For 16 crystals that contain titanium, the formation energy and mean nearest-neighbour distance were calculated with r2SCAN, using VASP 6.6.1. The results are collected in the table that follows.

```
crystal,formation energy (eV/atom),mean nearest-neighbour distance (Å)
Ti2CO6 (C222),-2.480,1.568
Ti6CN5 (C2/m),-1.846,2.103
Zr3TiTe2O6 (Pm),-2.798,2.136
TiNbN2 (Imma),-1.573,2.142
Ba3Ti2SnO9 (P4/mmm),-3.129,2.166
TiWC2 (Pmm2),-0.168,2.176
Ti3SiC2 (P6_3/mmc),-0.969,2.208
HfTi3Si4 (Pm),-0.804,2.500
Ti3Si2 (P4/mbm),-0.803,2.501
Na2Ti3Cl8 (R3m),-1.834,2.516
Ti2W (Cmcm),0.123,2.618
TiTaAl5Co (P4/mmm),-0.243,2.667
TiTaNb2Re4 (P2_1/m),-0.274,2.712
Ti5Te8 (C2/m),-0.854,2.748
TiAl (P4/nmm),-0.193,2.829
TiAl (WC type),-0.272,2.846
```

The mean nearest-neighbour distance ranges from 1.568 Å for Ti2CO6 to 2.846 Å for TiAl (WC type). Broadly speaking, mean nearest-neighbour distance and formation energy increase together in this table.

The trend fails for Ti5Te8 against TiWC2: Ti5Te8 leads in mean nearest-neighbour distance (2.748 Å against 2.176 Å), but its formation energy is lower (-0.854 eV/atom against -0.168 eV/atom). A further departure from the trend concerns TiAl (WC type) and Ti2W. Although the mean nearest-neighbour distance of TiAl (WC type) is larger, at 2.846 Å compared with 2.618 Å, its formation energy is lower, with -0.272 eV/atom against 0.123 eV/atom for Ti2W. Ba3Ti2SnO9 and TiWC2 have nearly the same mean nearest-neighbour distance, 2.166 Å and 2.176 Å, but clearly different formation energies: -3.129 eV/atom and -0.168 eV/atom.